**Crystals of space group P3m1 that contain oxygen: band gaps**

Calculation setup: PBE+D3, code VASP. The table gives band gaps for 6 crystals of space group P3m1 that contain oxygen. All calculations use structures relaxed previously with PBEsol. Mean atomic mass is fixed by composition and is listed for reference, not as a result.

\begin{tabular}{lrr}
\hline
crystal & mean atomic mass (u) & band gap (eV) \\
\hline
MgZnO2 & 30.4 & 1.8 \\
MgZn3O4 & 35.6 & 1.2 \\
Zn3CuO4 & 40.5 & 0.0 \\
AlInCO & 42.5 & 0.0 \\
Zn3CdO4 & 46.6 & 0.2 \\
Zn3SnO4 & 47.4 & 0.0 \\
\hline
\end{tabular}

Sorting by mean atomic mass roughly reverses the order by band gap, with a higher mean atomic mass usually meaning a smaller band gap. Zn3CdO4 and Zn3CuO4 do not fit the tendency. The mean atomic mass of Zn3CdO4 is higher (46.6 u against 40.5 u), while its band gap is larger (0.2 eV against 0.0 eV).